## Calculated elastic constant C11, shear modulus, elastic constant C12 and longitudinal speed of sound for crystals that contain arsenic

For 13 crystals that contain arsenic the calculated elastic constant C11, shear modulus, elastic constant C12 and longitudinal speed of sound are given below. The calculations used WC and were run in GPAW.

```
crystal                C11 (GPa)  shear modulus (GPa)  C12 (GPa)  longitudinal speed of sound (km/s)
AlB2AsP2 (I-4m2)          254.57                88.24      32.07                                 8.4
Al3AsP2 (I-4m2)           149.18                43.53      35.34                                 7.0
Al3As2P (P3m1)            140.63                41.44      49.90                                 6.4
AlGaB2As4 (P-42m)         148.95                62.96      67.23                                 6.1
NbAs (I4_1md)             289.25                94.80     152.79                                 6.1
ZrCoAs (half-Heusler)     296.79                88.51     101.83                                 6.1
AlAs (wurtzite)           128.63                37.97      50.88                                 5.8
Al2SbAs (P-4m2)           113.85                33.45      26.52                                 5.2
Ga5As4P (I-4)             123.28                43.33      44.88                                 5.1
ScPdAs (half-Heusler)     154.34                42.59     102.54                                 5.1
GaAs (wurtzite)           131.22                40.92      47.43                                 4.9
AlInAs2 (P-4m2)           115.67                32.32      29.71                                 4.7
InAs (zinc blende)         79.45                26.26      45.60                                 4.0
```

Of all entries, AlB2AsP2 shows the highest longitudinal speed of sound (8.4 km/s) and InAs the lowest (4.0 km/s). There is a tendency for shear modulus and longitudinal speed of sound to go up together, with some exceptions. For NbAs and Al3AsP2 the order is different: NbAs has the higher shear modulus (94.80 GPa versus 43.53 GPa), while its longitudinal speed of sound (6.1 km/s) is lower than that of Al3AsP2 (7.0 km/s). The 4 crystals that contain phosphorus have a mean longitudinal speed of sound of 6.7 km/s, the others one of 5.3 km/s. With shear moduli of 88.24 GPa and 88.51 GPa, AlB2AsP2 and ZrCoAs are close in shear modulus, yet the longitudinal speed of sound is 8.4 km/s for AlB2AsP2 and 6.1 km/s for ZrCoAs.